# Table of densities of states near the Fermi level for crystals that contain indium

For 18 crystals that contain indium, the densities of states near the Fermi level were calculated with revTPSS in VASP 6.6.1 and collected in the table below. Before these calculations, all structures had been relaxed using r2SCAN. The column of mean atomic masses was obtained from the formulas, not from the calculations.

| crystal | structure | mean atomic mass (u) | DOS within 0.2 eV of the Fermi level (states/eV per atom) |
|---|---|---|---|
| Nb2InC | P6_3/mmc | 78.2 | 0.439 |
| InCu | Imma | 89.2 | 0.289 |
| InAg | Pm | 111.3 | 0.307 |
| GaIn3Sb4 | R3m | 112.7 | 0.040 |
| InP | WC type | 72.9 | 0.470 |
| Ga3InSbN3 | Cm | 61.0 | 0.170 |
| Ti4Al3In | Cmmm | 48.4 | 0.873 |
| ScZrInC | P-6m2 | 65.8 | 0.599 |
| In2Au2Pd | P-3m1 | 146.0 | 0.372 |
| InBSbN | P3m1 | 65.3 | 0.139 |
| AlIn3Sb2N2 | Cmm2 | 80.4 | 0.267 |
| In2TeO2 | I4/mmm | 77.8 | 0.195 |
| InPd2 | P6_3/mmc | 109.2 | 0.365 |
| Mg3InAg4 | R-3m | 77.4 | 0.252 |
| InCu6Bi | Pmm2 | 88.1 | 0.276 |
| InCu2Au2Sb | I4mm | 126.3 | 0.306 |
| In2PN | P3m1 | 68.7 | 0.118 |
| In4Ag3 | I4/mmm | 111.8 | 0.348 |

No crystal in the table exceeded Ti4Al3In in density of states near the Fermi level, which came to 0.873 states/eV per atom, and none fell below GaIn3Sb4, at 0.040 states/eV per atom. In these data, the density of states near the Fermi level did not follow the mean atomic mass in any recognisable way. Averaged over the 4 crystals that contain nitrogen, the density of states near the Fermi level was 0.174 states/eV per atom, and over the rest 0.366 states/eV per atom.